Calculated mean nearest-neighbour distance and Fermi velocity for 15 crystals of the CsCl type are tabulated here. Method: PBEsol, program: GPAW.

\begin{tabular}{lrr}
\hline
crystal & mean nearest-neighbour distance (Å) & mean Fermi velocity (×10⁵ m/s) \\
\hline
PbBi & 3.3931 & 11.727 \\
InSe & 3.0755 & 8.096 \\
AuW & 2.7725 & 3.744 \\
TaCo & 2.6363 & 2.598 \\
LuZn & 2.9710 & 4.125 \\
CdAg & 2.8594 & 14.600 \\
CuAg & 2.6362 & 12.586 \\
CoPb & 2.8058 & 3.797 \\
ZrAu & 2.9312 & 3.616 \\
CeMg & 3.2540 & 0.920 \\
MgPt & 2.7119 & 6.874 \\
InSb & 3.2212 & 11.364 \\
GaIn & 3.0453 & 14.470 \\
PtMo & 2.7197 & 3.992 \\
TiTa & 2.7990 & 3.812 \\
\hline
\end{tabular}

Across these entries the Fermi velocity and the mean nearest-neighbour distance vary without a clear pattern between them. The mean nearest-neighbour distance ranges from 2.6362 Å for CuAg to 3.3931 Å for PbBi.